This table holds mean nearest-neighbour distance and density for 11 crystals that contain nitrogen. The values come from SevenNet-l3i5 calculations run in SevenNet 0.13.0. Unlike the other columns, the mean atomic mass comes from the formula and was not calculated.

| crystal | mean nearest-neighbour distance (Å) | density (g/cm³) | mean atomic mass (u) |
|---|---|---|---|
| TaW2MoN4 (P3m1) | 2.18 | 13.8 | 87.6 |
| HfTaCN (P3m1) | 2.25 | 13.8 | 96.4 |
| Mn9AgIr2N3 (P-3m1) | 2.08 | 9.4 | 68.6 |
| TiNb4N5 (I4/mmm) | 2.16 | 7.5 | 49.0 |
| CrN (WC type) | 2.02 | 6.8 | 33.0 |
| ZnPbPN (P3m1) | 2.20 | 6.8 | 79.4 |
| AlGa2In3N6 (Cm) | 2.02 | 6.0 | 49.6 |
| YSc3GaN5 (Cm) | 2.19 | 5.0 | 36.4 |
| Ga3AsPN (P3m1) | 2.20 | 4.9 | 54.8 |
| Zn3Al2Si3N8 (Pm) | 1.82 | 4.4 | 27.9 |
| GeCN2O (Cc) | 1.51 | 4.3 | 25.7 |

The 3 crystals that contain gallium have a mean density of 5.3 g/cm³. The others average 8.3 g/cm³. There is a tendency for the mean atomic mass to be higher in crystals whose density is higher. CrN and Ga3AsPN go against this. The density is 6.8 g/cm³ for CrN and 4.9 g/cm³ for Ga3AsPN, while the mean atomic mass is 33.0 u for CrN and 54.8 u for Ga3AsPN, so CrN has the lower mean atomic mass despite its higher density. Although the atoms of Ga3AsPN are heavier, it is the less dense of the two, because its volume per atom is 18.6 Å³ compared with 8.1 Å³ for CrN.